Formation energy and maximum atomic spin moment for a set of crystals that contain carbon

Values: formation energy and maximum atomic spin moment of 10 crystals that contain carbon, obtained from PBE calculations run in Quantum ESPRESSO.

```json
[
  {"crystal": "Ti6NbCrC4", "structure": "P-6m2", "formation energy (eV/atom)": -0.558, "max. spin moment of an atom (μB)": 2.46},
  {"crystal": "Sc3V3Tl2C2", "structure": "P-4m2", "formation energy (eV/atom)": -0.280, "max. spin moment of an atom (μB)": 0.86},
  {"crystal": "Mn6Ga2CN", "structure": "P4/mmm", "formation energy (eV/atom)": -0.237, "max. spin moment of an atom (μB)": 1.18},
  {"crystal": "Mn6Zn2CN", "structure": "P4/mmm", "formation energy (eV/atom)": -0.137, "max. spin moment of an atom (μB)": 1.75},
  {"crystal": "Mn6Ni2CN", "structure": "P4/mmm", "formation energy (eV/atom)": -0.080, "max. spin moment of an atom (μB)": 2.37},
  {"crystal": "Mn6Cd2CN", "structure": "P4/mmm", "formation energy (eV/atom)": -0.028, "max. spin moment of an atom (μB)": 2.81},
  {"crystal": "Mn6Hg2CN", "structure": "P4/mmm", "formation energy (eV/atom)": -0.013, "max. spin moment of an atom (μB)": 2.87},
  {"crystal": "Mn3Cd2Ni3C2", "structure": "P4mm", "formation energy (eV/atom)": 0.031, "max. spin moment of an atom (μB)": 2.03},
  {"crystal": "Cr2FeSnC", "structure": "P4/mmm", "formation energy (eV/atom)": 0.051, "max. spin moment of an atom (μB)": 1.15},
  {"crystal": "CoAuC2", "structure": "Amm2", "formation energy (eV/atom)": 0.956, "max. spin moment of an atom (μB)": 1.51}
]
```

Of all entries, Mn6Hg2CN has the largest maximum atomic spin moment, at 2.87 μB, while Sc3V3Tl2C2 has the smallest, at 0.86 μB. In this table, formation energy and maximum atomic spin moment show no clear relation. In the series Mn6Zn2CN 1.75 μB, Mn6Cd2CN 2.81 μB, Mn6Hg2CN 2.87 μB, one element moves down its group and the maximum atomic spin moment rises at each step. The 6 crystals that contain manganese have a mean maximum atomic spin moment of 2.17 μB, the others one of 1.49 μB.